Comparison of volume per atom and density across crystals with the cubic perovskite structure

This page collects the volume per atom and density of 10 crystals with the cubic perovskite structure, as calculated with MACE-MPA-0 in MACE 0.3.16.

```
crystal  volume per atom (Å³)  density (g/cm³)
BaHfS3                 24.916              5.5
PaBaO3                 18.005              7.7
BaBiO3                 17.313              7.6
LaAgO3                 13.675              7.2
RbTaO3                 13.518              7.7
MgHgF3                 13.190              7.1
LaTiO3                 12.402              6.3
YTiO3                  11.849              5.2
CaVO3                  11.489              4.0
CaNiH3                  8.876              3.8
```

- Crystals with a higher density mostly show a larger volume per atom as well, with some exceptions.
- Comparing RbTaO3 and BaHfS3 shows an exception. The density is higher for RbTaO3 (7.7 g/cm³) than for BaHfS3 (5.5 g/cm³). The volume per atom, however, is smaller for RbTaO3 (13.518 Å³) than for BaHfS3 (24.916 Å³).
- Mean atomic mass divided by volume per atom gives the density. Using u and Å³, a factor of 1.6605 turns this into g/cm³.